Results for films that contain arsenic: ionisation energy, surface energy and electron affinity

The table lists the ionisation energy, surface energy and electron affinity of 16 films that contain arsenic, calculated with PBEsol in the unnamed code.

```
crystal            crystal structure    film  ionisation energy (eV)  surface energy (J/m²)  electron affinity (eV)
KAg2AsO4(100)                  I-42m  11.8 Å                    5.18                   0.29                   4.727
ZnInAsSe(11-20)                  R3m   8.3 Å                    5.29                   0.43                   4.022
GaInAs2(11-20)                  P3m1   4.1 Å                    5.44                   0.44                   3.703
GaInSbAs(11-20)                  R3m   6.5 Å                    4.80                   0.45                   4.728
AlGaAg2As2I2(100)                 C2   9.2 Å                    4.88                   0.47                   4.282
In5As3N2(11-20)                  R3m   5.9 Å                    4.88                   0.49                   4.549
In5AsP3N(010)                   Imm2   4.1 Å                    4.96                   0.55                   4.500
Cd2As3I(001)                    C2/c  11.7 Å                    4.86                   0.58                   4.792
Al5SbAs3P(11-20)                 R3m   4.0 Å                    5.61                   0.62                   3.797
AlInAs2(11-20)                   R3m  12.5 Å                    5.13                   0.63                   4.143
GaIn3AsN3(11-20)                P3m1   5.4 Å                    4.82                   0.76                   4.704
Ga3AlAs4(11-20)                  R3m   6.0 Å                    5.10                   0.76                   4.942
Al2InAs2P(100)                 I-4m2   6.1 Å                    5.14                   0.81                   5.034
Ga3AsN2(110)                  Cmc2_1  10.3 Å                    5.42                   0.91                   4.248
Sr2ZnAsP(100)                 Cmc2_1   8.4 Å                    3.18                   0.92                   2.571
CoAs2O6(11-20)                 P-31m   7.2 Å                    6.13                   1.18                   5.925
```

The electron affinity varies without a clear pattern when the crystals are ordered by surface energy. Similar surface energies do not imply similar electron affinities: Ga3AsN2(110) and Sr2ZnAsP(100) have surface energies of 0.91 J/m² and 0.92 J/m² but electron affinities of 4.248 eV and 2.571 eV. At the two ends of the surface energy range are CoAs2O6(11-20), with 1.18 J/m², and KAg2AsO4(100), with 0.29 J/m².